Crystals that contain arsenic: formation energy, density of states near the Fermi level and density

Values for formation energy, density of states near the Fermi level and density of 9 crystals that contain arsenic come from PBEsol calculations run in VASP.

```
crystal    structure  formation energy (eV/atom)  DOS within 0.2 eV of the Fermi level (states/eV per atom)  density (g/cm³)
B5As2N3          R3m                     -0.1424                                                       0.09             4.65
Al4AsPN2          Pm                     -0.6222                                                       0.09             3.26
SrAg4SbAs        R3m                     -0.3138                                                       0.15             7.96
LiPbAs      P4_2/mmc                     -0.1721                                                       0.23             5.88
InB4As5          R3m                      0.0869                                                       0.23             5.43
Th2AsPTe2      P-4m2                     -1.1821                                                       0.27             8.80
LaZn2SnAs     P4/nmm                     -0.4989                                                       0.35             7.15
LaRhAs        I4_1md                     -1.1404                                                       0.54             8.20
EuRh2As2      I4/mmm                     -0.8613                                                       0.91             9.40
```

A higher density of states near the Fermi level usually goes with a higher density. An exception: LiPbAs has a higher density of states near the Fermi level than SrAg4SbAs (0.23 states/eV per atom, 0.15 states/eV per atom), and still its density is lower (5.88 g/cm³, 7.96 g/cm³). EuRh2As2 tops the table in density with 9.40 g/cm³, while Al4AsPN2 sits at the bottom with 3.26 g/cm³.